## Calculated defect formation energy and maximum shift of a host atom for point defects in crystals that contain cobalt

Below are 12 point defects in crystals that contain cobalt with their defect formation energy and maximum shift of a host atom. All values were calculated in MACE at the MACE-MPA-0 level.

| crystal | crystal structure | defect | defect formation energy (eV) | max. shift of a host atom (Å) |
|---|---|---|---|---|
| MnCoNi6 | P4/mmm | Ni-on-Co antisite, cell of 32 atoms | -0.038 | 0.009 |
| Fe2Co3 | I4/mmm | Fe-on-Co antisite (14-fold site), cell of 25 atoms | -0.162 | 0.026 |
| CoIr | R-3m | Co-on-Ir antisite, −1.5% biaxial strain in the (0001) plane, cell of 32 atoms | -0.299 | 0.031 |
| ScTaCo2 | P4/mmm | H interstitial, cell of 33 atoms | -0.662 | 0.037 |
| Co4Si3Ge | R3 | Ge-on-Si antisite, cell of 32 atoms | 0.879 | 0.045 |
| Fe6CoPt | R-3m | Fe-on-Pt antisite, cell of 32 atoms | 0.158 | 0.087 |
| Co2NiSi6 | I4/mmm | Ni vacancy, cell of 35 atoms | 2.434 | 0.099 |
| CoNi2Si6 | I4/mmm | Si-on-Co antisite, cell of 36 atoms | 3.426 | 0.114 |
| CoSi | P2_13 | Co-on-Si antisite, cell of 32 atoms | 2.777 | 0.120 |
| CoNiB2 | Amm2 | Co vacancy, cell of 23 atoms | 1.329 | 0.131 |
| Al5Co2Ni3 | Cmmm | Al-on-Ni antisite (site 1 of 2), cell of 40 atoms | 1.727 | 0.139 |
| CoSi2 | fluorite | Si interstitial, cell of 49 atoms | 3.549 | 1.993 |

Where the defect formation energy is higher, the maximum shift of a host atom tends to be larger as well. The trend fails for the Ni-on-Co antisite in MnCoNi6 and the H interstitial in ScTaCo2. Although the defect formation energy of the Ni-on-Co antisite in MnCoNi6 is higher (-0.038 eV, against -0.662 eV), its maximum shift of a host atom is smaller, at 0.009 Å against 0.037 Å. The Si-on-Co antisite in CoNi2Si6 and the Al-on-Ni antisite in Al5Co2Ni3 also go against the trend. The Si-on-Co antisite in CoNi2Si6 has the higher defect formation energy (3.426 eV against 1.727 eV), yet its maximum shift of a host atom is smaller (0.114 Å against 0.139 Å). Range of maximum shift of a host atom: from 0.009 Å for the Ni-on-Co antisite in MnCoNi6 up to 1.993 Å for the Si interstitial in CoSi2. Note on defects: neutral, and energies for atoms swapped with the pure elements.